In VASP, with r2SCAN, the gap between filled and empty levels and maximum atomic spin moment were calculated for 9 point defects in crystals that contain oxygen, and the table reports the results.

| crystal | crystal structure | defect | gap between filled and empty levels (eV) | max. spin moment of an atom (μB) |
|---|---|---|---|---|
| AlPO4 | C222_1 | Zn-doped, cell of 24 atoms | 0.000 | 0.13 |
| Ge2SnO6 | C2/c | Ga-doped, cell of 36 atoms | 0.000 | 0.25 |
| BiVO4 | I4_1/a | Sn-doped, cell of 24 atoms | 0.093 | 0.31 |
| SiSn6O8 | F-43m | Bi-doped, cell of 30 atoms | 0.000 | 0.32 |
| Ta2O5 | C2/c | H interstitial, cell of 29 atoms | 0.088 | 0.36 |
| BaNiO2 | Cmcm | Cu-doped, cell of 32 atoms | 0.395 | 0.53 |
| TaAlO4 | Pbcn | Ta vacancy, cell of 47 atoms | 0.738 | 0.99 |
| MgCr2O4 | spinel | 12.5% Mn | 0.685 | 3.76 |
| MnSnO3 | R-3 | Mn vacancy, cell of 39 atoms | 0.187 | 4.54 |

Crystals with a larger gap between filled and empty levels mostly have a larger maximum atomic spin moment as well. Compare the Ta vacancy in TaAlO4 and the Mn vacancy in MnSnO3. Although the gap between filled and empty levels of the Ta vacancy in TaAlO4 is larger (0.738 eV against 0.187 eV), its maximum atomic spin moment (0.99 μB) is smaller than the 4.54 μB of the Mn vacancy in MnSnO3. The 3 crystals that contain tin have a mean gap between filled and empty levels of 0.062 eV, the others one of 0.333 eV.